# Computed density and mean nearest-neighbour distance of selected crystals of three elements

This table holds calculated density and mean nearest-neighbour distance for 14 crystals of three elements. The calculations were done in UPET at the PET-MAD-S 1.6+D3(BJ) level.

```json
[
  {"crystal": "KCuO2 (Cmcm)", "density (g/cm³)": 3.29, "mean nearest-neighbour distance (Å)": 2.020},
  {"crystal": "MoSnS4 (P-6m2)", "density (g/cm³)": 4.72, "mean nearest-neighbour distance (Å)": 2.500},
  {"crystal": "AlInO3 (Cc)", "density (g/cm³)": 4.27, "mean nearest-neighbour distance (Å)": 1.820},
  {"crystal": "Cd3Te2S (Cm)", "density (g/cm³)": 5.56, "mean nearest-neighbour distance (Å)": 2.654},
  {"crystal": "HfSeS (C2/m)", "density (g/cm³)": 6.71, "mean nearest-neighbour distance (Å)": 2.578},
  {"crystal": "Nb2Br7Cl (Cm)", "density (g/cm³)": 4.55, "mean nearest-neighbour distance (Å)": 2.518},
  {"crystal": "W4Se5S3 (Cm)", "density (g/cm³)": 8.58, "mean nearest-neighbour distance (Å)": 2.453},
  {"crystal": "Li5AlO4 (Pmmn)", "density (g/cm³)": 2.32, "mean nearest-neighbour distance (Å)": 1.832},
  {"crystal": "W4TeSe7 (P3m1)", "density (g/cm³)": 9.18, "mean nearest-neighbour distance (Å)": 2.547},
  {"crystal": "CaCO3 (R-3c)", "density (g/cm³)": 2.73, "mean nearest-neighbour distance (Å)": 1.498},
  {"crystal": "Al3BN4 (Cm)", "density (g/cm³)": 3.34, "mean nearest-neighbour distance (Å)": 1.725},
  {"crystal": "CsPbF3 (cubic perovskite)", "density (g/cm³)": 5.92, "mean nearest-neighbour distance (Å)": 2.606},
  {"crystal": "SbAsI6 (R3)", "density (g/cm³)": 5.13, "mean nearest-neighbour distance (Å)": 2.886},
  {"crystal": "TiSn2S6 (C2/m)", "density (g/cm³)": 4.04, "mean nearest-neighbour distance (Å)": 2.497}
]
```

As a rule, the density is higher where the mean nearest-neighbour distance is larger, though the rule is not strict. One exception is SbAsI6. Its mean nearest-neighbour distance is larger than that of W4Se5S3 (2.886 Å against 2.453 Å), and still its density, at 5.13 g/cm³, is lower than that of W4Se5S3, at 8.58 g/cm³. Two crystals of nearly equal mean nearest-neighbour distance, W4Se5S3 at 2.453 Å and TiSn2S6 at 2.497 Å, have a clearly different density, namely 8.58 g/cm³ and 4.04 g/cm³. Of the crystals in the table, SbAsI6 has the largest mean nearest-neighbour distance (2.886 Å) and CaCO3 the smallest (1.498 Å).